This section reports the electron affinity, ionisation energy and band gap of 11 films with (11-20) faces that contain phosphorus. The values were calculated with GPAW, using HSE06@PBE. All structures were relaxed beforehand with PBEsol, and these geometries were kept for the present calculations.

\begin{tabular}{lrrrrr}
\hline
crystal & crystal structure & film & electron affinity (eV) & ionisation energy (eV) & band gap (eV) \\
\hline
Al2InP3(11-20) & P3m1 & 4.0 Å & 3.4 & 6.3 & 2.9 \\
ZnGaPS(11-20) & R3m & 7.6 Å & 3.4 & 6.3 & 2.9 \\
Ga2AsP(11-20) & P3m1 & 7.8 Å & 3.5 & 5.7 & 2.2 \\
AlIn3P4(11-20) & P3m1 & 10.2 Å & 3.6 & 5.8 & 2.2 \\
Al2GaP3(11-20) & P3m1 & 7.7 Å & 4.1 & 6.1 & 2.0 \\
AlGaAsP(11-20) & – & 8 Å, P at the surface & 4.0 & 5.8 & 1.8 \\
Ga3AsP2(11-20) & P3m1 & 7.8 Å & 3.9 & 5.6 & 1.8 \\
GaP(11-20) & wurtzite & 5.7 Å & 4.4 & 6.1 & 1.8 \\
AlInP2(11-20) & R3m & 6.0 Å & 4.7 & 5.9 & 1.2 \\
K4HgP2(11-20) & R-3m & 5.6 Å & 1.4 & 2.5 & 1.1 \\
Al2SbP(11-20) & P3m1 & 6.1 Å & 4.3 & 5.4 & 1.1 \\
\hline
\end{tabular}

The ionisation energies roughly follow the band gaps, with the higher ionisation energies found mostly among the crystals of larger band gap. A counterexample is Ga2AsP(11-20), whose band gap (2.2 eV) is larger than that of GaP(11-20) (1.8 eV) but whose ionisation energy (5.7 eV) is lower than the value for GaP(11-20) (6.1 eV).